# Density and volume per atom of crystals of space group R-3 that contain oxygen

Below are 16 crystals of space group R-3 that contain oxygen. Their density and volume per atom were calculated using PET-MAD-S 1.6 as implemented in UPET. Note on the columns: the mean atomic mass is taken from the formula, not calculated.

| crystal | mean atomic mass (u) | density (g/cm³) | volume per atom (Å³) |
|---|---|---|---|
| TaNbAg2O6 | 59 | 8.1 | 12.034 |
| VAuO3 | 59 | 8.1 | 12.191 |
| Ba2BiSbO6 | 70 | 7.4 | 15.741 |
| NaTaO3 | 50 | 6.6 | 12.756 |
| Ba2SrTeO6 | 59 | 6.1 | 15.914 |
| TeSeO6 | 38 | 6.0 | 10.422 |
| VAgO3 | 41 | 5.8 | 11.910 |
| SrSnO3 | 51 | 5.7 | 14.710 |
| VCuO3 | 32 | 5.4 | 9.936 |
| TiZnO3 | 32 | 5.2 | 10.290 |
| CaSnO3 | 41 | 5.1 | 13.388 |
| Li8PbO6 | 24 | 4.3 | 9.175 |
| Li8HfO6 | 22 | 4.2 | 8.752 |
| CaCdC2O6 | 27 | 3.8 | 11.872 |
| Al2O3 | 20 | 3.8 | 8.943 |
| IClO | 59 | 3.7 | 26.583 |

The volume per atom ranges from 8.752 Å³ for Li8HfO6 to 26.583 Å³ for IClO. The mean atomic mass generally follows the volume per atom: where one is larger, the other is usually higher. One exception is CaSnO3, whose volume per atom of 13.388 Å³ is larger than the 12.034 Å³ of TaNbAg2O6, whilst its mean atomic mass, 41 u, is lower than 59 u. The volume per atom increases step by step along VCuO3 9.936 Å³, VAgO3 11.910 Å³, VAuO3 12.191 Å³, in which only one element changes down its group. For TaNbAg2O6 and CaCdC2O6 the volume per atom is almost equal (12.034 Å³, 11.872 Å³), whereas the mean atomic mass is 59 u for one and 27 u for the other.

Bear in mind that some of these crystals exist only on paper, and calculations of this kind do not tell us which can be made.